Table of mean nearest-neighbour distance and electron affinity for films with (110) faces that contain carbon

Calculations with PBE in GPAW provide the mean nearest-neighbour distance and electron affinity of 6 films with (110) faces that contain carbon, which are given in the table below.

```
crystal       crystal structure    film  mean nearest-neighbour distance (Å)  electron affinity (eV)
SrC2(110)                I4/mmm   5.8 Å                                 1.77                    2.64
NaC(110)               I4_1/acd   9.6 Å                                 1.90                    1.53
Si3GeC2(110)             C222_1   4.6 Å                                 1.92                    4.18
HfC(110)            zinc blende   7.1 Å                                 2.12                    3.01
TiC(110)            zinc blende  11.7 Å                                 2.01                    3.35
YIrC2(110)                 Amm2   8.5 Å                                 1.82                    3.38
```

The electron affinity does not follow the mean nearest-neighbour distance in any evident way here. Of the crystals listed, HfC(110) has the largest mean nearest-neighbour distance, 2.12 Å, and SrC2(110) the smallest, 1.77 Å.